## Summary of electron affinity and ionisation energy for films that contain strontium

The table lists the electron affinity and ionisation energy of 15 films that contain strontium, calculated with LDA in VASP. All calculations were performed on structures relaxed with PBEsol.

```
crystal           crystal structure                     film  electron affinity (eV)  ionisation energy (eV)
Sr2N(11-20)                    R-3m                    7.6 Å                     2.3                     2.3
Sr2Li2TeC(100)               Pmn2_1                    6.2 Å                     3.0                     3.1
Sr2Ca2SiGe(100)              Pmn2_1                    7.4 Å                     3.2                     3.2
SrO(110)                  rock salt                    3.6 Å                     1.6                     3.5
Sr2Ca2H7F(010)                    –   14 Å, F at the surface                     1.3                     4.0
SrCaH4(010)                  Pmc2_1                    6.9 Å                     1.5                     4.2
SrAl2InSb(11-20)               P3m1                    4.5 Å                     3.7                     4.2
SrSe(110)                 rock salt                   19.7 Å                     2.7                     4.3
SrCdSnH2(11-20)                P3m1                    9.5 Å                     4.0                     4.5
Sr2Ca2H7Cl(010)                   –  14 Å, Cl at the surface                     2.8                     5.6
Sr2Ca2H7Br(010)                   –  14 Å, Br at the surface                     3.1                     6.0
SrHfO3(001)                    Pnma                   11.5 Å                     2.4                     6.1
SrPbF4(001)                       –   8 Å, Sr at the surface                     2.2                     6.6
SrCdF4(11-20)                  R-3m                    5.9 Å                     3.1                     6.8
SrCa2F6(100)                 I4/mmm                    7.8 Å                     1.3                     7.1
```

The highest ionisation energy in the table is found for SrCa2F6(100) (7.1 eV), the lowest for Sr2N(11-20) (2.3 eV). No consistent tendency linking the ionisation energy to the electron affinity is observed in the table. The 4 crystals that contain fluorine have a mean ionisation energy of 6.1 eV, the others one of 4.3 eV.